This table holds distance to the site's neighbours, change in volume per atom and substitution energy of 12 iron-doped crystals, each computed with MACE-MPA-0 using MACE.

| crystal | crystal structure | defect | mean distance to neighbours (Å) | change in volume (%) | substitution energy (eV) |
|---|---|---|---|---|---|
| GaAlN2 | Pmc2_1 | Fe-doped, cell of 32 atoms | 2.004 | 0.222 | 2.35 |
| Re2C | P6_3/mmc | Fe-doped, cell of 24 atoms | 2.044 | −1.718 | 0.74 |
| MnB2 | P6/mmm | Fe-doped, cell of 24 atoms | 2.213 | −0.238 | 0.83 |
| Mg2PtSi | P6_3/mmc | Fe-doped, cell of 32 atoms | 2.313 | −1.157 | 1.78 |
| AlGa2As3 | P3m1 | Fe-doped, cell of 24 atoms | 2.405 | −0.876 | 1.60 |
| Al5Ni2 | P6_3/mmc | Fe-doped, cell of 28 atoms | 2.417 | 0.192 | 0.29 |
| Co2NiSiGe | P-6m2 | Fe-doped, +1.5% biaxial strain in the (0001) plane, cell of 30 atoms | 2.444 | 0.047 | 0.31 |
| Al8CoCuRu2 | P4/mmm | Fe-doped, cell of 48 atoms | 2.497 | −0.820 | 0.67 |
| NbAlRu2 | Heusler | Fe-doped, cell of 32 atoms | 2.643 | −0.631 | 0.73 |
| ZnTe | wurtzite | Fe-doped, cell of 36 atoms | 2.650 | −0.370 | 1.61 |
| TiAl6W | P4/mmm | Fe-doped, cell of 32 atoms | 2.726 | −0.143 | 0.11 |
| TaAl3 | Cu3Au type | Fe-doped, cell of 32 atoms | 2.751 | −1.697 | −1.01 |

Fe-doped TaAl3 has the largest distance to the site's neighbours (2.751 Å), Fe-doped GaAlN2 the smallest (2.004 Å). As a rule, though not without exceptions, a crystal with a larger distance to the site's neighbours has a lower substitution energy. Not every pair follows this. For Fe-doped ZnTe the distance to the site's neighbours is 2.650 Å, for Fe-doped Al5Ni2 it is 2.417 Å, yet the substitution energy of Fe-doped ZnTe, at 1.61 eV, is higher than the 0.29 eV of Fe-doped Al5Ni2. The defect energies assume neutral defects and atoms exchanged with the pure elements.